# Results for crystals that contain nitrogen: mean nearest-neighbour distance, density of states near the Fermi level, density and formation energy

Below are 6 crystals that contain nitrogen. For each, the mean nearest-neighbour distance, density of states near the Fermi level, density and formation energy were calculated. The calculations used RPBE in VASP.

\begin{tabular}{lrrrr}
\hline
crystal & mean nearest-neighbour distance (Å) & DOS within 0.2 eV of the Fermi level (states/eV per atom) & density (g/cm³) & formation energy (eV/atom) \\
\hline
TaCrN2 (Pmm2) & 2.151 & 0.5 & 11.04 & -0.562 \\
Nb3Mo2CN4 (Amm2) & 2.222 & 0.2 & 8.27 & -0.673 \\
ScTiN2 (Pmmn) & 2.164 & 0.3 & 4.70 & -1.634 \\
ZrHfCrN3 (P3m1) & 2.198 & 0.3 & 9.10 & -1.130 \\
TiMoN (R3m) & 2.101 & 0.6 & 6.99 & -0.650 \\
TiMoN (P3m1) & 2.099 & 0.4 & 6.98 & -0.728 \\
\hline
\end{tabular}

For Nb3Mo2CN4, the mean nearest-neighbour distance is 2.222 Å. No other crystal here reaches that. At the other end stands TiMoN (P3m1), with 2.099 Å. Where the mean nearest-neighbour distance is larger, the density of states near the Fermi level is mostly lower. TaCrN2 is an exception. Its mean nearest-neighbour distance is larger than that of TiMoN (P3m1), 2.151 Å against 2.099 Å. Yet its density of states near the Fermi level is higher, 0.5 states/eV per atom against 0.4 states/eV per atom.